**Results for crystals of space group P3m1: volume per atom, density and formation energy**

The table below contains 15 crystals of space group P3m1, together with their volume per atom, density and formation energy as calculated in VASP with rVV10.

```
crystal,volume per atom (Å³),density (g/cm³),formation energy (eV/atom)
AlBCS,12.2,2.78,0.1085
ScGaGe2S5,20.7,3.75,-0.8831
HfVSe2S2,21.9,5.71,-1.0893
Si4Se7S,21.9,4.40,-0.2592
TiPBr,22.5,3.91,-0.9395
PtMoTe2S2,22.6,7.48,-0.2114
TiSnSeS3,22.6,4.18,-0.8498
WSnSe4,24.7,6.94,-0.1543
SnSeS,25.3,5.02,-0.3921
GaGe2SbTe5,30.1,5.97,-0.1132
Ga3GeBiTe7,30.2,6.34,-0.1381
Zr4Te7Se,31.3,5.92,-0.7755
TiSnTe4,31.3,5.98,-0.3105
Sb2TeSe,31.6,5.91,-0.1722
Bi2TeSe,33.8,7.67,-0.2650
```

On the whole, a higher density goes together with a larger volume per atom in this table. One exception concerns PtMoTe2S2 and Sb2TeSe. The density is higher for PtMoTe2S2 (7.48 g/cm³) than for Sb2TeSe (5.91 g/cm³), while the volume per atom of PtMoTe2S2, at 22.6 Å³, is smaller than that of Sb2TeSe, at 31.6 Å³. Density equals the mean atomic mass over the volume per atom. If the mass is given in u and the volume in Å³, the quotient times 1.6605 is the density in g/cm³. Separating the 7 crystals that contain tellurium from the rest gives a mean density of 6.47 g/cm³ for the former and 4.59 g/cm³ for the latter.